Computed change in volume per atom and distance to the site's neighbours for a set of point defects in crystals that contain germanium

The following table gathers calculated values of the change in volume per atom and distance to the site's neighbours for 9 point defects in crystals that contain germanium. All of them come from rev-vdW-DF2 calculations carried out in VASP 6.6.1.

```
crystal      crystal structure                      defect  change in volume (%)  mean distance to neighbours (Å)
Ge2SeS                  Pmn2_1                      25% Li                 -8.78                            2.665
Ge2Sb2Te5                P-3m1                      25% Si                 -3.79                            2.941
Ge4TeSe2S                   Pm                      25% Ga                 -3.15                            2.774
ScInGe2Te5                P3m1                      20% Sb                 -1.06                            2.717
GeBi2Te2Se2                R3m   S-doped, cell of 28 atoms                 -0.64                            3.040
ScGe2SbTe5                P3m1  Ga-doped, cell of 36 atoms                 -0.28                            3.023
InGe2BiSe5                P3m1                    12.5% Sb                  0.71                            2.737
GeSnSeS                     Pm                      25% Bi                  2.12                            2.923
GeS                       Pnma  Te-doped, cell of 32 atoms                  2.79                            2.753
```

No clear connection between the distance to the site's neighbours and the change in volume per atom emerges from these data. In this set, no crystal exceeds S-doped GeBi2Te2Se2 in distance to the site's neighbours (3.040 Å), and none falls below Ge2SeS with 25% Li (2.665 Å).